### Crystals of space group F222 that contain silicon compared by lattice parameter a and lattice parameter b

The table lists lattice parameter a and lattice parameter b for 13 crystals of space group F222 that contain silicon, all calculated with PBEsol in GPAW.

| crystal | a (Å) | b (Å) |
|---|---|---|
| NiWSi4 | 4.409 | 7.95 |
| VSiGe | 4.642 | 8.16 |
| TiMoSi4 | 4.658 | 8.19 |
| TiVSi2Ge2 | 4.773 | 8.24 |
| ZrVSi4 | 4.828 | 8.30 |
| TiNbSi2Ge2 | 4.889 | 8.43 |
| TiTaSi2Ge2 | 4.889 | 8.43 |
| ScNbSi4 | 4.911 | 8.40 |
| ZrTaSi4 | 4.925 | 8.43 |
| ZrNbSi4 | 4.931 | 8.44 |
| HfTiSi2Ge2 | 4.989 | 8.52 |
| ZrTiSi2Ge2 | 5.012 | 8.57 |
| Hf3Co4Ni2Si6 | 5.231 | 9.62 |

Looking at the lattice parameter a alone, the range runs from 4.409 Å for NiWSi4 to 5.231 Å for Hf3Co4Ni2Si6. On the whole, the crystals with a larger lattice parameter a are also those with a larger lattice parameter b, with some exceptions. Against the trend, the lattice parameter b of ScNbSi4 (8.40 Å) is smaller than that of TiNbSi2Ge2 (8.43 Å), even though the lattice parameter a of ScNbSi4 is larger, 4.911 Å against 4.889 Å.